### Calculated minimum direct gaps for crystals of space group P4/mmm

The numbers below are calculated, not measured: minimum direct gaps for 10 crystals of space group P4/mmm, obtained with LDA (VWN) in FLEUR. The crystal structures were relaxed beforehand with r2SCAN, not with the method used for these values. The mean atomic mass column needs no calculation at all, since the formula fixes it.

| crystal | minimum direct gap (eV) | mean atomic mass (u) |
|---|---|---|
| HfAl2PbO6 | 3.0 | 54 |
| SrHfAl2O6 | 2.7 | 42 |
| BaHfAl2O6 | 2.5 | 47 |
| BaZrAl2O6 | 2.1 | 38 |
| SrTi2PbO6 | 2.0 | 49 |
| Sr2NbAlO6 | 1.1 | 39 |
| BaTiAl2O6 | 0.9 | 34 |
| SrTiAl2O6 | 0.9 | 29 |
| SnPb3Te4 | 0.3 | 156 |
| CaTaNO2 | 0.3 | 53 |

Take BaTiAl2O6 0.9 eV, BaZrAl2O6 2.1 eV, BaHfAl2O6 2.5 eV. Only one element changes, moving down the periodic table, and the minimum direct gap goes up at each step. If you compare the mean atomic mass column with the minimum direct gap column, there is no clear pattern between them in this set. Compare HfAl2PbO6 and CaTaNO2. Their mean atomic mass is almost equal, 54 u and 53 u, while the minimum direct gap is 3.0 eV for HfAl2PbO6 and 0.3 eV for CaTaNO2. Splitting the table helps here: 3 crystals contain hafnium, with a mean minimum direct gap of 2.7 eV, while the others average 1.1 eV.